Calculations with r2SCAN+D3(BJ) in VASP give the band gaps of the 16 crystals of space group Pm listed in the table below. The crystal structures had been relaxed beforehand with another method, PBEsol. The mean atomic mass in the table is not a result of the calculations. It follows directly from the formula.

| crystal | mean atomic mass (u) | band gap (eV) |
|---|---|---|
| Al4GaIn5Sb10 | 98.47 | 0.53 |
| Cd4TeSe2S | 95.91 | 0.77 |
| Zn3HgSe4 | 89.08 | 1.00 |
| Cs2Ag4IBrCl4 | 87.16 | 2.60 |
| CsKAg4IBrCl4 | 79.34 | 2.60 |
| Al2GaInSe6 | 71.23 | 1.27 |
| Al2GaInSe2S4 | 52.47 | 1.19 |
| Al2GaInSeS5 | 47.78 | 1.29 |
| HgSiH2O4 | 36.84 | 1.28 |
| AlGaPN | 35.42 | 0.00 |
| CsLiH2O2 | 28.98 | 3.52 |
| CdSiH2O4 | 25.81 | 2.90 |
| Li4MgZnSiGeO8 | 21.63 | 4.48 |
| RbLiH2O2 | 21.07 | 3.53 |
| CuSiH2O4 | 19.71 | 1.35 |
| Li4Mg2SiGeO8 | 19.07 | 4.99 |

A larger band gap mostly goes together with a lower mean atomic mass in this table, although some crystals depart from this. Cs2Ag4IBrCl4 is an exception: its band gap is larger than that of AlGaPN (2.60 eV against 0.00 eV), yet its mean atomic mass is higher, 87.16 u against 35.42 u.

If we separate the 4 crystals that contain lithium from the rest, the mean band gap is 4.13 eV in the first group and 1.40 eV in the second. Of all the crystals in the table, Li4Mg2SiGeO8 has the largest band gap, 4.99 eV, and AlGaPN the smallest, 0.00 eV. Compare Al2GaInSe6 and HgSiH2O4, whose band gap values, 1.27 eV and 1.28 eV, nearly coincide. The mean atomic mass is 71.23 u for Al2GaInSe6 and 36.84 u for HgSiH2O4, a clear difference.